## Results for crystals of three elements: band gap, effective hole mass and effective electron mass

We computed band gap, effective hole mass and effective electron mass with LDA in GPAW for 9 crystals of three elements, and the table gives the results. The structures used here had already been relaxed with rev-vdW-DF2. Unlike the other columns, the mean atomic mass needs no calculation, since the formula fixes it.

```
crystal   structure  band gap (eV)  mean atomic mass (u)  hole mass (mₑ)  electron mass (mₑ)
Mo4Te7S          Cm           0.52                 109.1           3.009               0.605
Ga2Ge2O5      P-3m1           0.67                  40.5           1.037               0.974
CoIrCl6          C2           0.68                  58.0           1.912               2.251
ZnGeO2         C2/m           0.83                  42.5           0.849               0.207
Y2Ge2Te5      P-3m1           0.86                 106.8           0.534               0.170
WMoO6        Pmn2_1           1.16                  47.0           1.780               0.752
ZnSn3O4        P4mm           1.18                  60.7           0.944               0.564
PbZrO3         P4mm           2.11                  69.3           0.571               0.326
InB2N3     P6_3/mcm           2.25                  29.7           1.038               0.334
```

The effective hole mass and the effective electron mass move in the same direction for most of these crystals, with a larger effective hole mass generally meaning a larger effective electron mass. The tendency does not hold for Mo4Te7S compared with Ga2Ge2O5. Although the effective hole mass of Mo4Te7S is larger, at 3.009 mₑ against 1.037 mₑ, its effective electron mass of 0.605 mₑ is smaller than the 0.974 mₑ of Ga2Ge2O5. For the effective electron mass, the extremes are CoIrCl6 (2.251 mₑ) and Y2Ge2Te5 (0.170 mₑ). As a rule, LDA underestimates band gaps compared with measurement.